Listed below are 8 titanium vacancies in crystals that contain silicon with their defect formation energy, maximum shift of a host atom and outward shift of the neighbours, as computed with PET-OMat-S in UPET 0.3.1.

| crystal | crystal structure | defect | defect formation energy (eV) | max. shift of a host atom (Å) | mean outward shift of neighbours (Å) |
|---|---|---|---|---|---|
| Ti3NbSi4 | Pmmm | Ti vacancy (site 3 of 3), −1.2% biaxial strain in the (001) plane, cell of 31 atoms | 1.460 | 0.190 | -0.07 |
| TiSi | Cmmm | Ti vacancy, +0.8% biaxial strain in the (010) plane, cell of 31 atoms | 0.352 | 0.180 | -0.07 |
| Zr3Ti3SiGe2 | P-62m | Ti vacancy, cell of 26 atoms | 2.633 | 0.158 | -0.02 |
| HfTi3Si8 | Amm2 | Ti vacancy (site 2 of 2), cell of 35 atoms | 3.096 | 0.148 | -0.08 |
| ZrTi3Si8 | C222 | Ti vacancy (site 1 of 2), cell of 23 atoms | 3.872 | 0.136 | -0.03 |
| ZrHfTi2Si8 | C222 | Ti vacancy, cell of 35 atoms | 3.912 | 0.103 | -0.01 |
| Hf3Ti4TaSi8 | Pm | Ti vacancy (site 3 of 4), cell of 31 atoms | 3.195 | 0.084 | -0.03 |
| Ti4Pt4SiGe3 | Amm2 | Ti vacancy (site 1 of 3), cell of 23 atoms | 3.800 | 0.047 | 0.01 |

The Ti vacancy in Ti4Pt4SiGe3 has the largest outward shift of the neighbours in the table, 0.01 Å. The smallest value, -0.08 Å, belongs to the Ti vacancy in HfTi3Si8. The table shows a tendency for the outward shift of the neighbours and the maximum shift of a host atom to vary in opposite directions. The Ti vacancy in Ti3NbSi4 and the Ti vacancy in HfTi3Si8 are one exception. The Ti vacancy in Ti3NbSi4 has the larger outward shift of the neighbours of the two, -0.07 Å compared with -0.08 Å, while its maximum shift of a host atom, 0.190 Å, is larger than that of the Ti vacancy in HfTi3Si8, 0.148 Å. Among the crystals, the 3 that contain zirconium average -0.02 Å in outward shift of the neighbours, against -0.05 Å for the remainder.

Energies are for neutral defects. Atoms removed from or added to the crystal are taken from or returned to the pure elements.